We calculated the effective electron mass and minimum direct gap of 13 crystals that contain oxygen with AM05, using Quantum ESPRESSO. The results are summarized in the table. The crystal structures had been relaxed with PBE before these calculations. The column for mean atomic mass needs no calculation, since the formula determines it. Whether every crystal here can be made is beyond what these calculations show. Some of them exist only on paper.

| crystal | structure | electron mass (mₑ) | mean atomic mass (u) | minimum direct gap (eV) |
|---|---|---|---|---|
| Sc2AlBiO6 | R32 | 0.9 | 42.2 | 1.7 |
| PbSO4 | Pmn2_1 | 0.8 | 50.5 | 4.1 |
| KLaTaBiO6 | P4mm | 0.4 | 66.4 | 1.7 |
| HgSO4 | F-43m | 0.4 | 49.4 | 1.6 |
| KYTaBiO6 | P4mm | 0.5 | 61.4 | 2.2 |
| ScGaIn2O6 | R3 | 0.3 | 44.0 | 2.3 |
| YTaO4 | P2_1 | 1.6 | 55.6 | 3.4 |
| CdSO4 | Pmn2_1 | 0.4 | 34.7 | 3.1 |
| LuYO3 | P3m1 | 0.5 | 62.4 | 4.2 |
| Li2NbBiO6 | R-3 | 0.8 | 41.2 | 1.5 |
| ScIn3O6 | P-3m1 | 0.2 | 48.5 | 1.2 |
| Na2Si2O5 | P4/mmm | 0.4 | 20.2 | 2.6 |
| ScBi3O6 | P-3m1 | 0.6 | 76.8 | 1.4 |

The minimum direct gap ranges from 1.2 eV for ScIn3O6 to 4.2 eV for LuYO3. No clear trend links the effective electron mass to the minimum direct gap in the data shown. The 3 crystals that contain yttrium have a mean minimum direct gap of 3.3 eV, while the others have a mean of 2.1 eV.